The table below lists the lattice parameter b and lattice parameter a of 8 crystals of space group C222 that contain oxygen, as calculated with PET-OMAD-S in UPET 0.3.1.

```
crystal     b (Å)  a (Å)
ZrHfSi2O8   9.834  5.249
ZrSi2O6     9.912  5.174
ZrHfTi2O8  10.113  5.476
TiSi2O6     9.428  5.155
ZrTi3O8     9.896  5.393
Ti2SnO6    10.215  5.744
Si2SnO6     9.521  5.219
HfSi2O6     9.836  5.179
```

In most cases, the crystals whose lattice parameter a is larger are also those whose lattice parameter b is larger. Consider, as a counterexample, ZrHfSi2O8 and ZrSi2O6. The lattice parameter a is 5.249 Å for ZrHfSi2O8 and 5.174 Å for ZrSi2O6, whereas the lattice parameter b is 9.834 Å and 9.912 Å, so the lattice parameter b of ZrHfSi2O8 is smaller despite its larger lattice parameter a. The lattice parameter a ranges from 5.155 Å for TiSi2O6 to 5.744 Å for Ti2SnO6. The series TiSi2O6 5.155 Å, ZrSi2O6 5.174 Å, HfSi2O6 5.179 Å differs only in one element, taken from successive rows of the same group. Along it, the lattice parameter a increases throughout. Grouping the table, we obtain a mean lattice parameter a of 5.195 Å for the 5 crystals that contain silicon and of 5.538 Å for all others.